Work function, maximum atomic spin moment and density of states near the Fermi level for a set of films with (100) faces

In this exercise we work with 9 films with (100) faces, whose work function, maximum atomic spin moment and density of states near the Fermi level were computed at the PBEsol level in GPAW 26.7.0.

\begin{tabular}{lrrrrr}
\hline
crystal & crystal structure & film & work function (eV) & max. spin moment of an atom (μB) & DOS within 0.2 eV of the Fermi level (states/eV per atom) \\
\hline
FeNi4(100) & C2/m & 7.1 Å & 4.928 & 2.7 & 1.391 \\
VPt3(100) & I4/mmm & 5.8 Å & 5.069 & 1.6 & 1.145 \\
Co4Ni(100) & C2/m & 10.6 Å & 4.661 & 1.8 & 1.124 \\
FeCo4(100) & C2/m & 3.6 Å & 4.757 & 2.6 & 1.121 \\
FeNi2Pd(100) & I4/mmm & 7.3 Å & 4.799 & 3.0 & 1.081 \\
FeCo2Pd2(100) & C2/m & 10.9 Å & 4.888 & 2.9 & 1.024 \\
InCo2Sb(100) & P2\_1 & 14.8 Å & 4.230 & 1.0 & 0.901 \\
CaMnSn(100) & P4/nmm & 6.7 Å & 3.402 & 3.3 & 0.842 \\
Mn2As(100) & P4/nmm & 7.1 Å & 4.157 & 2.9 & 0.733 \\
\hline
\end{tabular}

If the rows are compared pairwise, the one with the larger work function usually also has the higher density of states near the Fermi level. Compare FeCo2Pd2(100) with Co4Ni(100). With 4.888 eV against 4.661 eV, FeCo2Pd2(100) has the larger work function, and still its density of states near the Fermi level is lower: 1.024 states/eV per atom against 1.124 states/eV per atom.